This table records the calculated lattice parameter a and density of states near the Fermi level for 7 crystals of space group F-43m that contain tin. All calculations were done with LDA in GPAW.

```
crystal   a (Å)  DOS within 0.2 eV of the Fermi level (states/eV per atom)
ZrNi4Sn    6.76                                                       0.93
LiAgAuSn   6.48                                                       0.22
Li2AgSn    6.39                                                       0.25
Li2AuSn    6.37                                                       0.24
LiMgPtSn   6.35                                                       0.26
LiZnPtSn   6.23                                                       0.26
Li2CuSn    6.13                                                       0.24
```

Of the crystals in the table, ZrNi4Sn had the largest lattice parameter a, at 6.76 Å, and Li2CuSn the smallest lattice parameter a, at 6.13 Å. Within this set, knowing the density of states near the Fermi level of a crystal said little about its lattice parameter a. For Li2CuSn 6.13 Å, Li2AgSn 6.39 Å, Li2AuSn 6.37 Å, which differed only in one element taken from further down the same group, the lattice parameter a did not rise or fall consistently. Whether all of these crystals can be made was not settled by these calculations. Some of them exist only on paper.